For 15 point defects in crystals that contain arsenic I computed the maximum shift of a host atom and outward shift of the neighbours using PET-OMat-S as implemented in UPET 0.3.1. The values are collected below.

| crystal | crystal structure | defect | max. shift of a host atom (Å) | mean outward shift of neighbours (Å) |
|---|---|---|---|---|
| AlGaAsN | P3m1 | As vacancy (next to 3 Al and 1 Ga), cell of 31 atoms | 0.49 | -0.132 |
| Ti4As3 | I-43d | Ti-on-As antisite, cell of 28 atoms | 0.11 | 0.086 |
| Sb2AsNF | C2/m | Sb vacancy (next to 3 N), cell of 29 atoms | 1.80 | 0.627 |
| Ca2AsCl | P3m1 | Ca vacancy (4-fold site), +1.5% biaxial strain in the (0001) plane, cell of 35 atoms | 0.10 | 0.021 |
| B5AsP2N2 | Cm | P-on-B antisite (site 3 of 5), cell of 40 atoms | 0.48 | 0.247 |
| In2AsP | P-4m2 | As-on-P antisite, cell of 32 atoms | 0.07 | 0.068 |
| In3SbAsP | Cm | Sb-on-As antisite, cell of 36 atoms | 0.14 | 0.131 |
| K4Na2Al2As3P | Cm | Na vacancy, cell of 23 atoms | 0.30 | -0.090 |
| Ga3AsP2 | P3m1 | Ga vacancy (next to 4 P), cell of 23 atoms | 0.18 | -0.084 |
| AlGa4InAs6 | P3m1 | Al-on-As antisite (site 3 of 6), cell of 36 atoms | 0.24 | 0.030 |
| Ga6SbAs2P3 | P3m1 | Ga-on-P antisite (site 2 of 3), cell of 36 atoms | 0.06 | 0.037 |
| Ba3BAsO3 | P6_3/mmc | B-on-As antisite, cell of 32 atoms | 0.12 | -0.033 |
| Al5As3P2 | R3m | Al vacancy (site 3 of 5), cell of 69 atoms | 0.39 | -0.120 |
| Ga2InSbAs2 | Imm2 | In-on-Ga antisite, −1% biaxial strain in the (001) plane, cell of 30 atoms | 0.14 | 0.136 |
| Mg4AsBr3Cl2 | P-62m | Br-on-Cl antisite, cell of 30 atoms | 0.11 | 0.105 |

In this set the outward shift of the neighbours is smallest for the As vacancy in AlGaAsN (-0.132 Å) and largest for the Sb vacancy in Sb2AsNF (0.627 Å). Knowing the outward shift of the neighbours of a crystal in this table tells me little about its maximum shift of a host atom. For the 4 entries that contain antimony, the mean outward shift of the neighbours comes to 0.233 Å, compared with 0.009 Å for all others.